We calculated the Poisson's ratio, Young's modulus and longitudinal speed of sound of 16 crystals of space group Amm2 with MACE-MPA-0 in MACE. The results are collected in the table below.

| crystal | Poisson's ratio | Young's modulus (GPa) | longitudinal speed of sound (km/s) |
|---|---|---|---|
| W2Mo2Si5Ge3 | 0.21 | 397.6 | 7.056 |
| Y2Mn2AlSb | 0.24 | 84.4 | 4.192 |
| Hf3VCN3 | 0.26 | 359.3 | 6.096 |
| KHf2BiO6 | 0.28 | 179.7 | 5.335 |
| Sc3Zr3FeTe2 | 0.29 | 94.5 | 4.476 |
| Zr3Ta5N8 | 0.29 | 390.9 | 6.551 |
| Ti3Co2NiSi3 | 0.31 | 214.9 | 7.167 |
| Al2In2Sb3As | 0.31 | 55.2 | 3.958 |
| Hf2Ta3N5 | 0.31 | 389.4 | 6.124 |
| TaNb4N5 | 0.31 | 458.6 | 8.212 |
| GaIn3Sb3P | 0.31 | 50.0 | 3.656 |
| Ti3Al2Ni2Cu3 | 0.31 | 145.8 | 5.794 |
| NaBSe2 | 0.32 | 28.3 | 3.575 |
| TiFe3NiPt | 0.34 | 162.7 | 5.039 |
| Ag3Ru3Mo2 | 0.36 | 129.1 | 4.466 |
| Ti2Co3Si3Ge | 0.39 | 102.2 | 5.878 |

The table shows a tendency for the Young's modulus to increase with the longitudinal speed of sound. Some crystals do not fit this tendency. Compare Ti2Co3Si3Ge and TiFe3NiPt. Ti2Co3Si3Ge has the higher longitudinal speed of sound, 5.878 km/s against 5.039 km/s. Its Young's modulus, however, is lower: 102.2 GPa against 162.7 GPa. For the 3 crystals that contain antimony, the mean longitudinal speed of sound is 3.935 km/s, compared with 5.828 km/s for the others. The highest longitudinal speed of sound in the table belongs to TaNb4N5 (8.212 km/s), and the lowest to NaBSe2 (3.575 km/s). The longitudinal speed of sound of W2Mo2Si5Ge3 is 7.056 km/s and that of Ti3Co2NiSi3 is 7.167 km/s, almost the same. Their Young's moduli, 397.6 GPa and 214.9 GPa, differ clearly.